# Calculated change in volume per atom and distance to the site's neighbours for point defects in crystals that contain antimony

The table below lists the change in volume per atom and distance to the site's neighbours of 12 point defects in crystals that contain antimony, all calculated with r2SCAN in the unnamed code.

| crystal | crystal structure | defect | change in volume (%) | mean distance to neighbours (Å) |
|---|---|---|---|---|
| GaInSb2 | R3m | 25% Te | 4.64 | 2.9484 |
| Ga2SbAs | P-4m2 | In-doped, cell of 32 atoms | 1.36 | 2.7012 |
| GaSb | zinc blende | C-doped, cell of 32 atoms | -2.53 | 2.3300 |
| In3Sb2P | P3m1 | 5.56% Ge | -0.86 | 2.6090 |
| Al3Ga2Sb5 | C2 | Sn-doped, cell of 30 atoms | 2.42 | 2.8548 |
| ZnHgSn2Sb4 | I-4 | 20% Tl | 1.11 | 2.8971 |
| CuSbS2 | Pnma | In-doped, cell of 32 atoms | -0.57 | 2.5230 |
| AlGa2SbAs2 | P3m1 | 5.56% Zn | -0.31 | 2.5190 |
| InSb | wurtzite | 6.25% Cd | -0.50 | 2.8104 |
| Ga3Sb2As | Cmc2_1 | 8.33% Si | 0.26 | 2.5674 |
| Al3In3Sb5As | Pmm2 | Ge-doped, cell of 24 atoms | -0.71 | 2.6492 |
| Ga3InSb4 | R3m | Sn-doped, cell of 32 atoms | 2.31 | 2.8472 |

In most cases, a larger distance to the site's neighbours goes together with a larger change in volume per atom. This does not hold for In3Sb2P with 5.56% Ge compared with AlGa2SbAs2 with 5.56% Zn. With a larger distance to the site's neighbours, 2.6090 Å versus 2.5190 Å, In3Sb2P with 5.56% Ge nonetheless has a smaller change in volume per atom, -0.86 % versus -0.31 %.

The tendency is also broken by ZnHgSn2Sb4 with 20% Tl and Sn-doped Ga3InSb4, since ZnHgSn2Sb4 with 20% Tl, despite its larger distance to the site's neighbours (2.8971 Å, compared with 2.8472 Å for Sn-doped Ga3InSb4), has a change in volume per atom of 1.11 %, which is smaller than the 2.31 % of Sn-doped Ga3InSb4. At the upper end of the range of distance to the site's neighbours lies GaInSb2 with 25% Te with 2.9484 Å, and at the lower end C-doped GaSb with 2.3300 Å.